Table of minimum direct gap and mean nearest-neighbour distance for crystals of space group I4/mmm

The table below lists the minimum direct gap and mean nearest-neighbour distance of 14 crystals of space group I4/mmm, calculated with r2SCAN in VASP.

| crystal | minimum direct gap (eV) | mean nearest-neighbour distance (Å) |
|---|---|---|
| Sr2ZnP2 | 1.288 | 2.53 |
| Pb5Te2S3 | 0.420 | 2.98 |
| Cd4CCl4 | 1.351 | 2.59 |
| La2Ag2Si3O10 | 1.933 | 1.91 |
| Li2As2C | 0.982 | 2.13 |
| CaZn2O3 | 2.443 | 2.08 |
| Cs2CdCl4 | 4.187 | 2.87 |
| K2ZnF4 | 6.480 | 2.19 |
| Na2HgSe2 | 1.759 | 2.67 |
| Sr2SnO4 | 3.910 | 2.15 |
| K2CaF4 | 6.749 | 2.30 |
| ZnSn4S5 | 0.721 | 2.49 |
| ZrHf2O6 | 4.156 | 2.18 |
| CaO2 | 3.662 | 1.82 |

Sorting the crystals by mean nearest-neighbour distance does not bring any clear order into the minimum direct gap. Although the mean nearest-neighbour distance is almost the same for Li2As2C and Sr2SnO4, at 2.13 Å and 2.15 Å, the minimum direct gap differs clearly: 0.982 eV against 3.910 eV.